### A table of work function and net spin moment per atom for films with (110) faces that contain nickel

I calculated the work function and net spin moment per atom of 16 films with (110) faces that contain nickel with PBE. The program used was SIESTA. The results are collected in the table. The crystal structures had been relaxed with PBEsol before these calculations.

```
crystal         crystal structure   film  work function (eV)  net moment per atom (μB)
Ni(110)                       fcc  9.8 Å                 4.2                     0.672
MnCoNiPd(110)                Pmm2  4.2 Å                 4.6                     1.674
VNiP(110)            half-Heusler  3.8 Å                 3.9                     0.665
NiCuO4(110)                  Imma  4.0 Å                 6.6                     0.178
Fe2NiRu(110)               P4/mmm  6.3 Å                 4.7                     1.494
MnNi(110)               CsCl type  6.1 Å                 4.4                     2.159
Co2NiPd(110)                 Pmmm  8.3 Å                 4.9                     1.184
ZnFeNi2(110)                 Pmmm  8.1 Å                 4.5                     0.916
VNiSi(110)           half-Heusler  9.6 Å                 4.4                     0.012
Mn2ZnNi(110)               P4/mmm  4.1 Å                 4.1                     2.062
NiAg(110)               CsCl type  8.5 Å                 4.5                     0.198
Fe2NiPt(110)                 Pmmm  8.5 Å                 4.9                     1.690
FeNi(110)                  P4/mmm  5.1 Å                 4.3                     1.783
Ni2Cu3(110)                I4/mmm  5.3 Å                 4.7                     0.165
Fe2CoNiB2(110)               Fmm2  5.3 Å                 4.3                     0.967
Mn2CoNi(110)               P4/mmm  8.1 Å                 4.4                     2.079
```

The largest net spin moment per atom in the table belongs to MnNi(110) (2.159 μB). The smallest net spin moment per atom belongs to VNiSi(110) (0.012 μB). The work function does not show a clear connection to the net spin moment per atom here. The mean net spin moment per atom differs between two groups. It is 1.994 μB for the 4 crystals that contain manganese. It is 0.827 μB for the others.